The table below lists the minimum optical phonon frequency, band gap and volume per atom of 7 crystals of space group I4_1/amd that contain silicon, all calculated with r2SCAN in the unnamed code.

```
crystal  min. optical phonon at Γ (cm⁻¹)  band gap (eV)  volume per atom (Å³)
CaSi2                                128          0.000                  20.4
SrSi2                                125          0.000                  22.8
ZrSiO4                               139          5.236                  10.9
HfSiS4                               -46          2.038                  20.9
HfSiSe4                              -38          1.102                  24.6
HfSiO4                               145          5.997                  10.8
LaSi2                                107          0.000                  21.8
```

At the upper end of the volume per atom range is HfSiSe4, with 24.6 Å³. At the lower end is HfSiO4, with 10.8 Å³. The volume per atom mostly runs against the minimum optical phonon frequency: when the minimum optical phonon frequency is higher, the volume per atom is usually smaller. The trend does not hold for SrSi2 and HfSiS4. SrSi2 has a higher minimum optical phonon frequency than HfSiS4 (125 cm⁻¹ and -46 cm⁻¹). Its volume per atom of 22.8 Å³ is still larger than the 20.9 Å³ of HfSiS4. The phonon frequencies are listed below. Any negative number here marks an imaginary frequency, which shows that the structure is unstable in this form.